## Sheets that contain sulfur: minimum direct gap, effective hole mass and mean nearest-neighbour distance

The table lists the minimum direct gap, effective hole mass and mean nearest-neighbour distance of 7 sheets that contain sulfur. All values were calculated with LDA in GPAW.

```
crystal            form  minimum direct gap (eV)  hole mass (mₑ)  mean nearest-neighbour distance (Å)
In4TeSe2S  single layer                    1.449            0.25                               2.5915
SnS2           4 layers                    1.569            1.67                               2.5539
SnS        single layer                    1.242            0.14                               2.5397
W2TeS3     single layer                    1.674            0.51                               2.4297
Ga4TeSe2S  single layer                    1.561            0.22                               2.4162
Ga2SeS     single layer                    2.386            3.03                               2.3827
GeS        single layer                    0.574            0.37                               2.3654
```

In this table, the minimum direct gap tends to be larger where the effective hole mass is larger. GeS has a larger effective hole mass than Ga4TeSe2S, at 0.37 mₑ against 0.22 mₑ. Yet its minimum direct gap is smaller, at 0.574 eV against 1.561 eV.

Averaged over the 3 crystals that contain tellurium, the effective hole mass is 0.33 mₑ. Averaged over all others, it is 1.30 mₑ. The effective hole mass ranges from 0.14 mₑ for SnS to 3.03 mₑ for Ga2SeS.